## Calculated values of volume per atom, density and band gap for crystals that contain gallium

Listed below are the volume per atom, density and band gap of 10 crystals that contain gallium, as calculated with PBE+D3 in SIESTA.

| crystal | structure | volume per atom (Å³) | density (g/cm³) | band gap (eV) |
|---|---|---|---|---|
| Al2Ga2As3P | Amm2 | 22.93 | 4.07 | 1.0 |
| GaInP2 | P-4m2 | 23.52 | 4.35 | 0.9 |
| Ga2AsP | P3m1 | 22.30 | 4.57 | 0.8 |
| Ga5As3P2 | R3m | 22.49 | 4.69 | 0.7 |
| Al2GaIn2As5 | Cm | 25.67 | 4.71 | 0.5 |
| AlGa4As5 | I-4 | 23.60 | 4.79 | 0.7 |
| AlGa2InSb4 | R3m | 31.43 | 5.07 | 0.0 |
| Ga2CdSe4 | I-4 | 26.12 | 5.16 | 1.4 |
| GaInSb2 | Ima2 | 32.92 | 5.40 | 0.0 |
| Ga3In2Sb5 | C2 | 32.19 | 5.40 | 0.0 |

In most cases, the volume per atom is larger where the density is higher. One deviation is seen for Ga2AsP compared with Al2Ga2As3P: the density is higher for Ga2AsP (4.57 g/cm³) than for Al2Ga2As3P (4.07 g/cm³), whereas the volume per atom of Ga2AsP (22.30 Å³) is smaller than that of Al2Ga2As3P (22.93 Å³). The density is given by the mean atomic mass divided by the volume per atom. With the mass in u and the volume in Å³, the quotient is multiplied by 1.6605 to obtain g/cm³. For the remaining crystals the mean density is 4.62 g/cm³, whereas for the 3 crystals that contain antimony it is 5.29 g/cm³. It is generally found that PBE+D3 gives band gaps smaller than those measured. Whether all of these crystals can be made is not shown by calculations of this kind, and several exist only on paper.